For 11 arsenic-doped crystals we calculated the maximum gap near the Fermi level and distance to the site's neighbours with r2SCAN, using the unnamed code. The results are collected in the table below.

| crystal | crystal structure | defect | max. gap near the Fermi level (eV) | mean distance to neighbours (Å) |
|---|---|---|---|---|
| MgCN2 | R-3m | As-doped, cell of 64 atoms | 3.44 | 1.7101 |
| BiVO4 | I4_1/a | As-doped, cell of 24 atoms | 2.42 | 2.5182 |
| Ga6Se5S | – | As-doped, sheet, cell of 36 atoms | 1.65 | 2.3957 |
| NaBiS2 | R-3m | As-doped, cell of 28 atoms | 1.52 | 2.9310 |
| GaN | zinc blende | As-doped, cell of 54 atoms | 1.46 | 2.2361 |
| ZnWO4 | P2/c | As-doped, cell of 24 atoms | 1.13 | 2.3556 |
| BaScCuSe3 | Cmcm | As-doped, cell of 36 atoms | 0.82 | 2.3590 |
| SnPb3O6 | R-3 | As-doped, cell of 40 atoms | 0.81 | 1.8884 |
| Ba5Ta4O15 | P-3m1 | As-doped, cell of 24 atoms | 0.77 | 2.5340 |
| Si7Ge | Pmm2 | As-doped, cell of 32 atoms | 0.58 | 2.4260 |
| Cu2HgSiTe4 | I-42m | As-doped, cell of 32 atoms | 0.31 | 2.4125 |

The distance to the site's neighbours spans a range from 1.7101 Å for As-doped MgCN2 up to 2.9310 Å for As-doped NaBiS2. There is no clear connection here between distance to the site's neighbours and maximum gap near the Fermi level. As-doped Ga6Se5S and As-doped Cu2HgSiTe4 have nearly the same distance to the site's neighbours (2.3957 Å and 2.4125 Å), but clearly different maximum gap near the Fermi level: 1.65 eV against 0.31 eV.